Data set: defect formation energy and outward shift of the neighbours of point defects in crystals that contain barium

For 14 point defects in crystals that contain barium, we report the defect formation energy and outward shift of the neighbours as obtained from calculations with PET-OMat-S, run in UPET 0.3.1.

```
crystal       crystal structure                                       defect  defect formation energy (eV)  mean outward shift of neighbours (Å)
BaSi2                 CdI2 type          Si-on-Ba antisite, cell of 27 atoms                           1.9                                 0.036
BaCl2                      Pnma  Cl vacancy (12-fold site), cell of 23 atoms                           0.3                                -0.074
BaAu5                    P6/mmm   Au vacancy (6-fold site), cell of 35 atoms                           0.6                                -0.065
BaPtSi3                    I4mm                 Pt vacancy, cell of 24 atoms                           3.5                                 0.157
Ba3CaRu2O9             P6_3/mmc   Ba vacancy (site 1 of 2), cell of 29 atoms                           6.2                                 0.042
Ba2BiSb2                   Immm                 Sb vacancy, cell of 24 atoms                           1.0                                -0.057
Ba4In2Te2S5              P4/mbm                 In vacancy, cell of 25 atoms                           4.2                                -0.271
BaNa2S2                   P-3m1                 Na vacancy, cell of 29 atoms                           2.0                                 0.150
Ba3Sr3GaBiO2              P-4m2  Sr vacancy (12-fold site), cell of 29 atoms                           0.2                                 0.292
AcBa3                  P6_3/mmc                 Ac vacancy, cell of 23 atoms                           0.6                                 0.010
BaZrS3                     Pnma   S vacancy (next to 1 Zr), cell of 39 atoms                           2.9                                 0.398
BaLiAgGeSe4                 I-4                 Li vacancy, cell of 31 atoms                           2.1                                 0.049
Ba3LiN                 P6_3/mmc                 Li vacancy, cell of 29 atoms                           0.2                                 0.008
Ba2ZrHfO6                 Fm-3m          Zr-on-Hf antisite, cell of 40 atoms                           0.4                                 0.012
```

In this table, the outward shift of the neighbours and the defect formation energy show no clear relation to each other. The outward shift of the neighbours is largest for the S vacancy in BaZrS3, with 0.398 Å, and smallest for the In vacancy in Ba4In2Te2S5, with -0.271 Å. All defects are neutral, and their energies refer to atoms exchanged with the pure elements.